## Volume per atom, density and band gap of crystals of space group P2_1/m that contain selenium

This screening covered 10 crystals of space group P2_1/m that contain selenium. Their volume per atom, density and band gap were computed with PBEsol in VASP 6.6.1 and are collected in the table.

```
crystal       volume per atom (Å³)  density (g/cm³)  band gap (eV)
PbSeO3                       15.62              7.1          2.777
FeHSe2                       15.97              5.6          0.000
Ta2Se3                       19.40             10.3          0.000
Al6Se7                       20.65              4.4          0.000
Ga6Se7                       21.16              5.9          0.000
HgSiSe                       21.99              7.7          0.000
PtTeSe                       22.10             10.1          0.000
Sn2SeS                       24.73              5.8          0.516
In6Se7                       25.33              6.3          0.000
In2BiSbSe2S2                 25.41              6.4          0.000
```

In2BiSbSe2S2 has the largest volume per atom in the set, at 25.41 Å³, while the smallest volume per atom belongs to PbSeO3, at 15.62 Å³. We see no consistent pattern linking band gap to volume per atom among these crystals. Down the group, the volume per atom rises at each step: Al6Se7 20.65 Å³, Ga6Se7 21.16 Å³, In6Se7 25.33 Å³.